**Computed maximum atomic spin moment and formation energy of selected crystals that contain vanadium**

The table below lists the maximum atomic spin moment and formation energy of 6 crystals that contain vanadium, calculated with vdW-DF-C09 in SIESTA.

```
crystal   structure  max. spin moment of an atom (μB)  formation energy (eV/atom)
VCrS4         P-6m2                              0.39                      −1.068
HfV3N4         Cmmm                              0.64                      −1.618
NbV2IrO8       C2/m                              0.78                      −2.412
VBrClO         Imm2                              1.10                      −1.856
VFeO4          Cmmm                              1.44                      −2.132
Sr3VO4        Pm-3m                              2.67                      −2.598
```

Crystals with a larger maximum atomic spin moment mostly have a lower formation energy. Not every pair follows the pattern. For VBrClO and NbV2IrO8, the maximum atomic spin moments are 1.10 μB and 0.78 μB, so VBrClO has the larger maximum atomic spin moment, yet the formation energies are −1.856 eV/atom and −2.412 eV/atom, and the formation energy of VBrClO is the higher one. Sr3VO4 shows the largest maximum atomic spin moment in the table (2.67 μB), while the smallest belongs to VCrS4 (0.39 μB).